### Calculated band gap, formation energy and volume per atom of crystals of space group P2/c

The table below lists the band gap, formation energy and volume per atom of 14 crystals of space group P2/c. All values were calculated with PBEsol in VASP 6.6.1.

```
crystal    band gap (eV)  formation energy (eV/atom)  volume per atom (Å³)
MgWO4                3.3                     -2.5160                 10.95
SrCaN                0.0                     -0.7423                 26.03
NbInO4               3.2                     -2.3536                 12.06
HfNiSi4              0.0                     -0.3340                 14.61
GdTaO4               3.5                     -3.3353                 12.46
ScNbO4               3.5                     -3.1974                 11.53
MgWSe4               0.0                     -0.4176                 23.08
MgWS4                0.0                     -0.6513                 19.97
TaGaO4               3.5                     -2.5299                 10.64
Mg3SbAs              0.4                     -0.4779                 23.44
TaNbBi2O8            2.7                     -2.1292                 15.60
ZrNbSi4              0.0                     -0.6524                 15.25
TaVBi2O8             2.5                     -2.0963                 14.93
Mg2ZnPb2             0.0                      0.0689                 25.00
```

When we compare volume per atom and band gap, we find that they tend to move in opposite directions: a larger volume per atom mostly goes with a smaller band gap. Not every crystal fits this picture. For Mg3SbAs the volume per atom is 23.44 Å³, which is larger than the 14.61 Å³ of HfNiSi4, but for HfNiSi4 the band gap is 0.0 eV, and that of Mg3SbAs, 0.4 eV, is larger.

A further exception concerns GdTaO4 and MgWO4: GdTaO4 has the larger volume per atom (12.46 Å³ against 10.95 Å³), yet its band gap is larger than that of MgWO4 (3.5 eV against 3.3 eV). The series MgWO4 10.95 Å³, MgWS4 19.97 Å³, MgWSe4 23.08 Å³ is instructive. Only one element changes, moving down a group of the periodic table, and the volume per atom rises at every step.